For 10 crystals of the Cu3Au type I calculated the density of states near the Fermi level and Fermi velocity with PBE+SOC, running the calculations in Elk. The results are in the table that follows. The geometries were fixed in advance by a relaxation with PBE, and these calculations used them as they were. The mean atomic mass is given by the formula and does not depend on the calculations.

\begin{tabular}{lrrr}
\hline
crystal & DOS within 0.2 eV of the Fermi level (states/eV per atom) & mean atomic mass (u) & mean Fermi velocity (×10⁵ m/s) \\
\hline
MnZn3 & 0.541 & 62.8 & 4.391 \\
VZn3 & 0.500 & 61.8 & 3.595 \\
ScIn3 & 0.498 & 97.4 & 6.307 \\
ScGa3 & 0.420 & 63.5 & 6.928 \\
NbZn3 & 0.359 & 72.3 & 5.340 \\
ScAl3 & 0.330 & 31.5 & 7.301 \\
MgAg3 & 0.298 & 87.0 & 11.936 \\
Ag3Hg & 0.288 & 131.1 & 11.424 \\
ZnAg3 & 0.279 & 97.2 & 11.666 \\
Ag3Au & 0.275 & 130.1 & 10.281 \\
\hline
\end{tabular}

Of all the crystals here, MnZn3 has the highest density of states near the Fermi level (0.541 states/eV per atom), while Ag3Au has the lowest (0.275 states/eV per atom). On the whole, the density of states near the Fermi level is lower where the Fermi velocity is higher, though not in every case. Compare MgAg3 with Ag3Au. Although MgAg3 has the higher Fermi velocity, 11.936 ×10⁵ m/s against 10.281 ×10⁵ m/s, its density of states near the Fermi level of 0.298 states/eV per atom is higher than that of Ag3Au, 0.275 states/eV per atom. The 4 crystals that contain silver have a mean density of states near the Fermi level of 0.285 states/eV per atom, the others one of 0.441 states/eV per atom.